### Table of crystals of three elements with longitudinal speed of sound, mean nearest-neighbour distance and electronic permittivity

The following table holds longitudinal speed of sound, mean nearest-neighbour distance and electronic permittivity of 16 crystals of three elements, as computed with PBE in VASP.

```
crystal           longitudinal speed of sound (km/s)  mean nearest-neighbour distance (Å)  electronic relative permittivity
TiSiC2 (P3m1)                                   8.99                               1.9420                             12.59
TiSiO4 (Pmma)                                   8.90                               1.6873                              2.65
SiGe5N8 (F-43m)                                 8.72                               1.8992                              6.69
MgTiO3 (R3c)                                    8.24                               1.9000                              5.03
Mg3ZnO4 (P4/mmm)                                8.24                               2.1238                              3.68
ZrGeO4 (Cmmm)                                   7.80                               1.9640                              4.97
MgZnO2 (P-4m2)                                  6.62                               1.9912                              3.77
Al3As2P (Imm2)                                  6.33                               2.4189                              9.06
AlIn3O6 (R3)                                    6.33                               2.0167                              4.68
Al2InP3 (P3m1)                                  6.32                               2.4068                              8.93
KNbO3 (Amm2)                                    6.01                               2.0766                              5.14
MgCdS2 (R3m)                                    4.82                               2.4978                              4.96
Li4BrCl3 (R-3m)                                 4.74                               2.6080                              3.08
CaLu2S4 (spinel)                                4.16                               2.6962                              4.99
Na2Sn2O3 (R-3m)                                 3.98                               2.2853                              5.35
KBiO3 (R-3)                                     3.88                               2.2511                              4.17
```

TiSiC2 has the highest longitudinal speed of sound in the table, at 8.99 km/s, and KBiO3 the lowest, at 3.88 km/s. The longitudinal speed of sound and the mean nearest-neighbour distance tend to move in opposite directions: a higher longitudinal speed of sound usually comes with a smaller mean nearest-neighbour distance. MgCdS2 and KBiO3 do not fit the tendency. With the higher longitudinal speed of sound (4.82 km/s against 3.88 km/s), MgCdS2 still has the larger mean nearest-neighbour distance (2.4978 Å against 2.2511 Å). We split the table: 3 crystals contain silicon and average 8.87 km/s for the longitudinal speed of sound, the remaining ones 5.96 km/s.